## Computed minimum direct gaps of crystals of three elements

Using GPAW 26.7.0 with LDA+SOC, we computed the minimum direct gaps of 9 crystals of three elements. The results are listed in the table. The atomic positions and cell shapes came from an earlier relaxation with PBE+D3(BJ). No calculation was needed for the mean atomic mass, as it was obtained from the formula of each crystal.

\begin{tabular}{lrrr}
\hline
crystal & structure & mean atomic mass (u) & minimum direct gap (eV) \\
\hline
Mg2PI & R3m & 51.6 & 0.9 \\
Mg2AsI & R3m & 62.6 & 0.5 \\
MoSeS & P-3m1 & 69.0 & 1.5 \\
MoSeS & P6\_3mc & 69.0 & 1.5 \\
MoTeS & R3m & 85.2 & 1.4 \\
GaInSe2 & P6\_3mc & 85.6 & 0.2 \\
WSeS & P-6m2 & 98.3 & 0.7 \\
MoTeSe & P6\_3mc & 100.8 & 1.2 \\
LaScTe3 & P3m1 & 113.3 & 0.9 \\
\hline
\end{tabular}

Within this set of crystals, minimum direct gap and mean atomic mass showed no clear connection. Splitting the table into the 4 crystals that contain molybdenum and the rest gave a mean minimum direct gap of 1.4 eV for the first group and 0.6 eV for the second.